The table below lists the density and Young's modulus of 8 crystals of space group P-43m. All values were calculated with PBEsol in Quantum ESPRESSO 7.5.

| crystal | density (g/cm³) | Young's modulus (GPa) |
|---|---|---|
| ZnHg3S4 | 7.0 | 51.52 |
| Zn3CdO4 | 6.1 | 84.32 |
| In4Sb3P | 5.5 | 57.56 |
| Zn4TeSe3 | 5.5 | 71.00 |
| InB3As4 | 5.5 | 162.05 |
| Ga4SbP3 | 4.7 | 112.98 |
| B4SbP3 | 4.1 | 306.95 |
| Al4SbP3 | 3.0 | 103.07 |

Among these crystals, the Young's modulus is highest for B4SbP3 and lowest for ZnHg3S4, with values of 306.95 GPa and 51.52 GPa respectively. The table suggests an inverse connection between density and Young's modulus. Crystals with a higher density usually show a lower Young's modulus. Not every crystal fits this picture. For Zn3CdO4 the density is 6.1 g/cm³, which is higher than the 5.5 g/cm³ of In4Sb3P, but for In4Sb3P the Young's modulus is 57.56 GPa, and that of Zn3CdO4, 84.32 GPa, is higher. The series B4SbP3 306.95 GPa, Al4SbP3 103.07 GPa, Ga4SbP3 112.98 GPa is instructive. Only one element changes, moving down a group of the periodic table, but the Young's modulus does not change in one direction throughout. It is useful to divide the table into two groups. For the 3 crystals that contain zinc, the mean Young's modulus is 68.95 GPa. For the other crystals it is 148.52 GPa.